# Net spin moment per atom, density and mean nearest-neighbour distance of crystals that contain manganese

Here we look at 13 crystals that contain manganese. Their net spin moment per atom, density and mean nearest-neighbour distance were calculated with TM, using VASP, and are given in the table. Unlike the other columns, the mean atomic mass is taken from the formula and not from the calculations.

| crystal | net moment per atom (μB) | density (g/cm³) | mean nearest-neighbour distance (Å) | mean atomic mass (u) |
|---|---|---|---|---|
| SrMnWO6 (P312) | 0.333 | 5.824 | 1.9782 | 46.93 |
| MnZn2 (P4/mmm) | 0.967 | 6.316 | 2.5190 | 61.90 |
| SrMnSO6 (P312) | 0.333 | 4.245 | 1.7937 | 30.07 |
| MnAlNi2 (Heusler) | 1.072 | 7.074 | 2.4768 | 49.83 |
| MnAlCo2 (Heusler) | 1.002 | 7.423 | 2.4392 | 49.95 |
| MnN (I4/mmm) | 0.000 | 6.459 | 2.0530 | 34.47 |
| MnCd2 (P4/mmm) | 1.167 | 7.264 | 2.7567 | 93.25 |
| MnTe (zinc blende) | 2.482 | 4.884 | 2.7215 | 91.27 |
| MnAlCu2 (Heusler) | 0.880 | 6.969 | 2.5289 | 52.25 |
| MnSn2 (P4/mmm) | 1.030 | 7.534 | 2.7602 | 97.45 |
| SrMnSeO6 (P312) | 0.333 | 4.641 | 1.9032 | 35.28 |
| MnAl (CsCl type) | 0.950 | 5.468 | 2.5282 | 40.96 |
| MnCo2Si (Heusler) | 1.250 | 7.716 | 2.4124 | 50.22 |

When we compare the mean nearest-neighbour distance with the mean atomic mass, we see that a larger mean nearest-neighbour distance usually comes with a higher mean atomic mass. This does not hold for MnAl and MnCo2Si, though: the mean nearest-neighbour distance of MnAl is larger (2.5282 Å compared with 2.4124 Å), yet its mean atomic mass is lower than that of MnCo2Si (40.96 u compared with 50.22 u). The mean nearest-neighbour distance ranges from 1.7937 Å for SrMnSO6 up to 2.7602 Å for MnSn2.